The table below lists the net spin moment per atom, density and mean nearest-neighbour distance of 16 crystals that contain niobium, as calculated with r2SCAN in the unnamed code. The mean atomic mass is not a result of the calculations but follows directly from the chemical formula.

```
crystal,structure,net moment per atom (μB),density (g/cm³),mean atomic mass (u),mean nearest-neighbour distance (Å)
NbRuPb2O6,P4/mmm,0.11,9.1,70.4,2.1308
NbVIr2O8,Immm,0.05,8.4,54.7,1.9728
Hf2NbVO8,I-4,0.17,8.1,52.4,1.9521
Nb4CrN5,I4/mmm,0.30,7.8,49.4,2.1374
HfTiNbO6,Imm2,0.11,7.6,46.1,2.1128
Hf2TiNbO8,C2/m,0.08,7.2,52.1,2.0067
Ba2NbFeO6,P4/mmm,0.48,6.4,51.9,2.1496
NbVSe4,P2_1/c,0.33,6.0,76.6,2.5347
NbVC2,P-6m2,0.32,5.8,42.0,2.0762
Nb2Cu3O8,P-1,0.23,5.6,38.8,1.9020
Nb3VO8,Cmmm,0.33,5.5,38.1,1.9994
Li4Nb3Mn3Te2O16,Cm,0.50,4.7,35.1,1.9364
TiNb2VO8,Cm,0.18,4.5,34.4,1.8942
NbV3O8,Cm,0.33,4.3,31.1,1.8452
NbVS4,P2_1/c,0.33,4.0,45.3,2.3952
NbVSe4,Pmma,0.33,3.4,76.6,2.4058
```

- At one end of the range lies Li4Nb3Mn3Te2O16, whose net spin moment per atom of 0.50 μB is the largest in the table. At the other end lies NbVIr2O8, with 0.05 μB.
- The density and the net spin moment per atom are seen to move in opposite directions in most cases, so that crystals with a higher density tend to show a smaller net spin moment per atom.
- Exceptions do occur. For Ba2NbFeO6, a density of 6.4 g/cm³ is found together with a net spin moment per atom of 0.48 μB, and for TiNb2VO8, a density of 4.5 g/cm³ together with a net spin moment per atom of 0.18 μB. Thus Ba2NbFeO6 has the higher density, but its net spin moment per atom is larger.
- A second departure from the trend is seen for Li4Nb3Mn3Te2O16 and NbVSe4 (Pmma). Here the higher density is held by Li4Nb3Mn3Te2O16, at 4.7 g/cm³ as opposed to 3.4 g/cm³, whereas its net spin moment per atom of 0.50 μB is larger than the value of 0.33 μB calculated for NbVSe4 (Pmma).
- Averaged over the 3 crystals that contain hafnium, the net spin moment per atom comes to 0.12 μB, against 0.29 μB for the crystals that do not.